Ionisation energy, minimum direct gap and electron affinity of films that contain magnesium

The table holds the ionisation energy, minimum direct gap and electron affinity of 7 films that contain magnesium. All values are my own calculations with MS2, run in VASP 6.6.1. I used structures relaxed with PBEsol as input for these calculations.

```json
[
  {"crystal": "MgS(001)", "crystal structure": "rock salt", "film": "7.8 Å", "ionisation energy (eV)": 5.749, "minimum direct gap (eV)": 3.9, "electron affinity (eV)": 2.438},
  {"crystal": "MgTa2O6(001)", "crystal structure": "P4_2/mnm", "film": "18.4 Å", "ionisation energy (eV)": 7.618, "minimum direct gap (eV)": 2.9, "electron affinity (eV)": 4.752},
  {"crystal": "MgAlGaO4(11-20)", "crystal structure": "R3m", "film": "4.7 Å", "ionisation energy (eV)": 6.631, "minimum direct gap (eV)": 3.1, "electron affinity (eV)": 3.542},
  {"crystal": "MgZnO2(010)", "crystal structure": "–", "film": "11 Å, Mg at the surface", "ionisation energy (eV)": 5.160, "minimum direct gap (eV)": 1.8, "electron affinity (eV)": 3.359},
  {"crystal": "Mg2PbSe3(001)", "crystal structure": "–", "film": "9 Å, Mg at the surface", "ionisation energy (eV)": 5.094, "minimum direct gap (eV)": 0.9, "electron affinity (eV)": 4.502},
  {"crystal": "MgGeN2(11-20)", "crystal structure": "P3m1", "film": "9.6 Å", "ionisation energy (eV)": 4.914, "minimum direct gap (eV)": 1.0, "electron affinity (eV)": 3.935},
  {"crystal": "MgZn2SnO4(010)", "crystal structure": "–", "film": "11 Å, Sn at the surface", "ionisation energy (eV)": 5.573, "minimum direct gap (eV)": 2.4, "electron affinity (eV)": 3.499}
]
```

As a rule, a higher ionisation energy goes with a larger minimum direct gap in this table. An exception I find is MgTa2O6(001), whose ionisation energy (7.618 eV) is higher than that of MgS(001) (5.749 eV) while its minimum direct gap (2.9 eV) is smaller than that of MgS(001) (3.9 eV). The largest minimum direct gap here belongs to MgS(001), at 3.9 eV. At the other end is Mg2PbSe3(001), with 0.9 eV.